The table below gives the change in volume per atom, substitution energy and distance to the site's neighbours of 9 gold-doped crystals. All values were obtained from PBE calculations carried out in Quantum ESPRESSO.

```
crystal	crystal structure	defect	change in volume (%)	substitution energy (eV)	mean distance to neighbours (Å)
Sr2GaIn2Pb	P3m1	Au-doped, cell of 24 atoms	-3.65	-0.999	2.895
ZnHg2Te3	C2	Au-doped, cell of 24 atoms	-2.38	0.468	2.671
Zn2CdS3	I-4m2	Au-doped, cell of 30 atoms	-1.06	2.232	2.489
RuMo	WC type	Au-doped, cell of 36 atoms	0.57	0.267	2.799
Pt2Rh	CdI2 type	Au-doped, +1.5% biaxial strain in the (0001) plane, cell of 27 atoms	0.63	0.449	2.815
Pd	fcc	Au-doped, cell of 27 atoms	0.64	-0.167	2.806
BaPtSi	P2_13	Au-doped, cell of 24 atoms	0.69	0.852	2.502
PdPt3Si4	Pm	Au-doped, cell of 32 atoms	0.91	1.597	2.744
Hf2NiPtGe2	P-4m2	Au-doped, cell of 24 atoms	2.48	1.227	2.704
```

Au-doped Zn2CdS3 shows the highest substitution energy (2.232 eV) and Au-doped Sr2GaIn2Pb the lowest (-0.999 eV). Broadly speaking, the distance to the site's neighbours and the substitution energy move in opposite directions: where the former is larger, the latter is usually lower. Au-doped PdPt3Si4 and Au-doped ZnHg2Te3 depart from this pattern: with 2.744 Å against 2.671 Å, Au-doped PdPt3Si4 has the larger distance to the site's neighbours, yet its substitution energy of 1.597 eV is higher than the 0.468 eV found for Au-doped ZnHg2Te3. Although their distances to the site's neighbours are nearly equal, at 2.489 Å for Au-doped Zn2CdS3 and 2.502 Å for Au-doped BaPtSi, the two crystals differ markedly in substitution energy: 2.232 eV against 0.852 eV. In each case the defect carries no charge, and the energy is referenced to exchange of atoms with the pure elements.